## Debye temperature, Poisson's ratio and bulk modulus of crystals that contain selenium

For 15 crystals that contain selenium we have calculated the Debye temperature, Poisson's ratio and bulk modulus with PET-OMAD-S, using UPET 0.3.1, and the results are collected in the following table.

| crystal | elastic Debye temperature (K) | Poisson's ratio | bulk modulus (GPa) |
|---|---|---|---|
| NbCu3Se4 (I-42m) | 192.27 | 0.41 | 75 |
| Mg6Se5S (Cm) | 226.33 | 0.38 | 48 |
| Cd5Se4S (R3m) | 182.51 | 0.37 | 53 |
| BeAg2SnSe4 (I-42m) | 203.00 | 0.36 | 57 |
| Mg4Te2SeS (P1) | 213.53 | 0.36 | 40 |
| Ga2CuAgSe4 (Aem2) | 227.07 | 0.34 | 60 |
| Zn2Cd2TeSeS2 (P-42_1m) | 228.60 | 0.34 | 57 |
| Li2HgSiSe4 (Aem2) | 187.30 | 0.33 | 34 |
| GaIn2Se3 (P-3m1) | 205.61 | 0.32 | 49 |
| HgAl2Se4 (spinel) | 264.76 | 0.31 | 69 |
| ZnBeTeSe (I-4m2) | 293.21 | 0.27 | 60 |
| Ti5SeS3 (Cm) | 449.42 | 0.26 | 95 |
| Ti5Se2S2 (C2/m) | 374.02 | 0.25 | 70 |
| Ca4SeS3 (Pm-3m) | 413.67 | 0.23 | 58 |
| Ca2SeS (P4/mmm) | 377.34 | 0.23 | 54 |

We can see a general tendency here: where the Poisson's ratio is higher, the Debye temperature is mostly lower. Looking closely, Mg6Se5S and Li2HgSiSe4 do not fit the pattern. The Poisson's ratio is 0.38 for Mg6Se5S and 0.33 for Li2HgSiSe4, while the Debye temperature is 226.33 K for Mg6Se5S and 187.30 K for Li2HgSiSe4, so the Debye temperature of Mg6Se5S is higher.